Using FLEUR MaX-R8.1 with revPBE, we calculated the densities of states near the Fermi level of 10 crystals that contain carbon, and the results are collected in the table. Relaxation of the structures had been done with PBE ahead of these runs. Unlike the other columns, the mean atomic mass comes directly from the formula, not from calculation.

```
crystal            DOS within 0.2 eV of the Fermi level (states/eV per atom)  mean atomic mass (u)
Ti2CN (P-3m1)                                                           0.42                  30.4
Zr2VCN2 (Immm)                                                          0.54                  45.6
Zr2Nb2MoC5 (R-3m)                                                       0.33                  52.4
Zr2NbCN2 (Immm)                                                         0.35                  52.6
TiTaCN (P4/mmm)                                                         0.35                  63.7
Nb2WC3 (P-3m1)                                                          0.41                  67.6
Ni3HgC (Pm-3m)                                                          0.81                  77.7
Co3HgC (Pm-3m)                                                          1.13                  77.9
Cu3HgC (Pm-3m)                                                          0.31                  80.6
TaC (NiAs type)                                                         0.42                  96.5
```

Sorted by mean atomic mass, the crystals fall in no recognizable order of density of states near the Fermi level. Values of density of states near the Fermi level range from 0.31 states/eV per atom for Cu3HgC up to 1.13 states/eV per atom for Co3HgC. Of the entries, 3 contain mercury. Their mean density of states near the Fermi level is 0.75 states/eV per atom, against 0.40 states/eV per atom for the remainder.

Not all of these crystals need be makeable, and calculations of this kind do not decide that. Some exist only on paper.